Calculated mean nearest-neighbour distance and density of crystals of space group P-6m2

Below are calculated values for 7 crystals of space group P-6m2. The table gives the mean nearest-neighbour distance and density, computed with PBE+U in VASP. The calculations do not give the mean atomic mass. It is derived from the formula of each crystal.

| crystal | mean nearest-neighbour distance (Å) | mean atomic mass (u) | density (g/cm³) |
|---|---|---|---|
| Ti4TeSe3 | 2.6683 | 69.5 | 6.11 |
| Ti4TeS3 | 2.5591 | 51.9 | 5.08 |
| Ti4TeO3 | 2.3122 | 45.9 | 5.92 |
| Sc2InCuO4 | 2.0394 | 41.5 | 4.96 |
| MgZnO2 | 2.0091 | 30.4 | 4.49 |
| Ga2InCuO4 | 1.9963 | 47.7 | 6.44 |
| Al2InCuO4 | 1.9561 | 37.0 | 5.51 |

Crystals with a larger mean nearest-neighbour distance mostly have a higher mean atomic mass as well. An exception to the trend: Sc2InCuO4 has a larger mean nearest-neighbour distance than Ga2InCuO4 (2.0394 Å against 1.9963 Å), but a lower mean atomic mass (41.5 u against 47.7 u).

MgZnO2 and Ga2InCuO4 have nearly the same mean nearest-neighbour distance, 2.0091 Å and 1.9963 Å. Their mean atomic masses differ clearly, with 30.4 u against 47.7 u. Of all crystals in the table, Ti4TeSe3 has the largest mean nearest-neighbour distance and Al2InCuO4 the smallest.